Results for crystals of space group P6_3mc: minimum optical phonon frequency, lattice parameter a, elastic constant C12 and Young's modulus

For 9 crystals of space group P6_3mc, the minimum optical phonon frequency, lattice parameter a, elastic constant C12 and Young's modulus were calculated with PBE+D3(BJ) using the unnamed plane-wave code. The results are given in the table below.

| crystal | min. optical phonon at Γ (cm⁻¹) | a (Å) | C12 (GPa) | Young's modulus (GPa) |
|---|---|---|---|---|
| TiTeS | 21.1 | 3.4883 | 43.13 | 36.6 |
| GaInTe2 | 17.8 | 4.1871 | 17.34 | 37.0 |
| GaInSe2 | 17.7 | 3.8916 | 21.63 | 40.7 |
| GaInS2 | 21.1 | 3.7245 | 25.83 | 46.0 |
| GaSe | 12.8 | 3.7712 | 24.28 | 47.5 |
| GaS | 15.5 | 3.5913 | 28.83 | 53.9 |
| ReTeS | 23.9 | 3.2359 | 27.90 | 85.2 |
| MoPI | 44.2 | 3.3354 | 37.33 | 138.1 |
| WPI | 41.5 | 3.3353 | 36.50 | 150.2 |

With 43.13 GPa, TiTeS showed the highest elastic constant C12 of all entries. At the other end, the elastic constant C12 of GaInTe2 was 17.34 GPa. On the whole, the lattice parameter a and the elastic constant C12 moved in opposite directions: crystals whose lattice parameter a was larger mostly had a lower elastic constant C12.

Compared with ReTeS, TiTeS had a larger lattice parameter a (3.4883 Å against 3.2359 Å) but a higher elastic constant C12 (43.13 GPa against 27.90 GPa), contrary to the trend. The mean elastic constant C12 was 23.58 GPa among the 5 crystals that contain gallium and 36.22 GPa among those that did not.